# Calculated density and mean nearest-neighbour distance of crystals of space group C2/m

The table below lists the calculated density and mean nearest-neighbour distance of 14 crystals of space group C2/m, obtained with PBEsol in Quantum ESPRESSO. The mean atomic mass is included for reference. It follows from the formula and is not an outcome of the calculations.

| crystal | density (g/cm³) | mean atomic mass (u) | mean nearest-neighbour distance (Å) |
|---|---|---|---|
| LiZr2S4 | 3.84 | 45 | 2.55 |
| Al3Cu | 4.09 | 36 | 2.65 |
| Mg2Mn3O8 | 4.36 | 26 | 1.90 |
| SiGe7 | 4.98 | 67 | 2.42 |
| YSc2GaN4 | 5.44 | 38 | 2.21 |
| Ti3Cr2N5 | 5.89 | 32 | 2.05 |
| TiNb2VSe8 | 6.22 | 76 | 2.50 |
| MnPb2S3 | 7.05 | 94 | 2.75 |
| BaBiO3 | 7.95 | 79 | 2.26 |
| TaNb4C5 | 9.26 | 61 | 2.21 |
| ZrHfC2 | 9.77 | 73 | 2.31 |
| Zr2Hf2CN3 | 10.42 | 74 | 2.26 |
| Bi | 10.73 | 209 | 3.18 |
| Ta5Ag3 | 14.73 | 154 | 2.69 |

Looking down the table, the crystals with a higher density mostly show a higher mean atomic mass as well. Ti3Cr2N5 does not fit this tendency: its density is higher than that of LiZr2S4 (5.89 g/cm³ against 3.84 g/cm³), yet its mean atomic mass is lower (32 u against 45 u). The heavier atoms of LiZr2S4 would on their own make it denser than Ti3Cr2N5. What tips the balance is the space they occupy: 19.628 Å³ per atom for LiZr2S4, against 8.953 Å³ for Ti3Cr2N5. With density given by mean atomic mass over volume per atom, that difference accounts for the result. Taken as a group, the 3 crystals that contain carbon show a mean density of 9.82 g/cm³. For the remaining crystals the mean is 6.84 g/cm³.